Crystals of space group Fm-3m that contain sulfur: calculated volume per atom and density

For 8 crystals of space group Fm-3m that contain sulfur, the volume per atom and density were calculated with PBE, using the unnamed plane-wave code, and are summarised in the table. Unlike the other values, the mean atomic mass was not calculated but taken from the formula.

| crystal | volume per atom (Å³) | mean atomic mass (u) | density (g/cm³) |
|---|---|---|---|
| Bi3S | 27.49 | 165 | 9.952 |
| HgS3 | 18.39 | 74 | 6.699 |
| AlGe6S | 30.38 | 62 | 3.381 |
| CdS3 | 18.08 | 52 | 4.789 |
| ZnS3 | 16.09 | 40 | 4.168 |
| SiS3 | 15.54 | 31 | 3.319 |
| NaS6 | 18.09 | 31 | 2.824 |
| BeS3 | 14.08 | 26 | 3.101 |

Of the crystals listed, AlGe6S has the largest volume per atom, at 30.38 Å³, and BeS3 the smallest, at 14.08 Å³. Crystals with a higher mean atomic mass tend to have a larger volume per atom as well, though not without exceptions. The tendency does not hold for ZnS3 compared with NaS6. With mean atomic mass values of 40 u and 31 u, their volumes per atom are 16.09 Å³ and 18.09 Å³, so the volume per atom of ZnS3 is smaller. The series ZnS3 16.09 Å³, CdS3 18.08 Å³, HgS3 18.39 Å³, in which one element is exchanged down its group, shows the volume per atom rising at each step.